## Summary of transverse speed of sound and shear modulus in crystals that contain niobium

The table lists transverse speed of sound and shear modulus for 10 crystals that contain niobium, calculated with PBEsol in the unnamed plane-wave code.

```
crystal	structure	transverse speed of sound (km/s)	shear modulus (GPa)
Nb5Se4	I4/m	2.763	59.81
LuNbO4	P2/c	2.933	67.88
Nb2MnGe	Ama2	3.307	96.35
NbGaO4	P2/c	3.641	78.54
Ti7NbC4	R3m	3.790	72.11
Zr2TaNbN4	P-6m2	4.240	173.22
Ta3NbC4	I4/mmm	4.261	235.17
TaNb3N4	P-6m2	4.574	214.55
Ti2TaNbC4	P4/mmm	5.183	222.21
Nb2VC3	P-3m1	5.332	208.87
```

Where the transverse speed of sound is higher, the shear modulus is usually higher too. Compared with Ta3NbC4, Nb2VC3 has a higher transverse speed of sound (5.332 km/s, 4.261 km/s) and still a lower shear modulus (208.87 GPa, 235.17 GPa). Of all entries, Ta3NbC4 has the highest shear modulus, at 235.17 GPa, and Nb5Se4 the lowest, at 59.81 GPa. Mean shear modulus: 211.29 GPa for the 4 crystals that contain tantalum, 97.26 GPa for the others.